# Maximum atomic spin moment and density of states near the Fermi level: values for films with (010) faces

Listed here are 11 films with (010) faces with their maximum atomic spin moment and density of states near the Fermi level. The values were calculated with PBE, using SIESTA 5.4.2. All structures used here had first been relaxed with PBEsol.

| crystal | crystal structure | film | max. spin moment of an atom (μB) | DOS within 0.2 eV of the Fermi level (states/eV per atom) |
|---|---|---|---|---|
| FeCo2Ru(010) | – | 8 Å, Ru at the surface | 2.660 | 1.26 |
| CoNiCu(010) | Imm2 | 3.5 Å | 1.799 | 1.23 |
| FeCoNi(010) | Imm2 | 5.3 Å | 2.955 | 1.19 |
| FeCo(010) | – | 8 Å, Fe at the surface | 2.881 | 0.87 |
| FeTe2(010) | Pnnm | 15.4 Å | 1.743 | 0.60 |
| CrW2MoN4(010) | Cm | 7.1 Å | 1.600 | 0.57 |
| FeNiB2(010) | – | 7 Å, Fe at the surface | 2.180 | 0.55 |
| Fe3Ni5Pd2B10(010) | – | 7 Å, Pd at the surface | 0.993 | 0.43 |
| FeNi3B4(010) | Amm2 | 7.1 Å | 1.892 | 0.43 |
| NaMnH4(010) | Cmmm | 10.2 Å | 2.901 | 0.21 |
| TaCrO4(010) | Cmmm | 13.1 Å | 2.800 | 0.12 |

The values give no sign of a systematic link between the maximum atomic spin moment and the density of states near the Fermi level. With a maximum atomic spin moment of 2.955 μB, FeCoNi(010) nearly matches NaMnH4(010) (2.901 μB). Its density of states near the Fermi level of 1.19 states/eV per atom, however, is clearly different from the 0.21 states/eV per atom of NaMnH4(010).